Here we collect the band gaps of 11 crystals that contain scandium. The values come from calculations with revPBE, run in SIESTA. The geometries come from an earlier relaxation with r2SCAN. Unlike the other columns, the mean atomic mass is not computed. It is fixed by the formula.

```
crystal,structure,band gap (eV),mean atomic mass (u)
KScHf2O6,Amm2,3.425,53.70
KScZr2O6,Amm2,3.372,36.25
Sc2TaNbO8,Immm,2.179,40.98
ScNbPb2O6,P4/mmm,1.450,64.83
KScSn2O6,Amm2,1.234,41.75
Sc5AlInN7,Cm,0.793,33.19
ScAuGe,P6_3mc,0.000,104.85
ScGaAu,P6_3mc,0.000,103.88
Lu3Sc5Se,P-62m,0.000,92.07
Lu3Sc5S,P-62m,0.000,86.86
ScAlAu,P6_3mc,0.000,89.64
```

- Crystals that contain oxygen number 5. On average their band gap is 2.332 eV, against 0.132 eV for the others.
- Crystals with a larger band gap mostly have a lower mean atomic mass.
- KScHf2O6 and Sc5AlInN7 break the pattern. The band gap is 3.425 eV for KScHf2O6 and 0.793 eV for Sc5AlInN7. The mean atomic mass is 53.70 u for KScHf2O6 and 33.19 u for Sc5AlInN7, so that of KScHf2O6 is higher.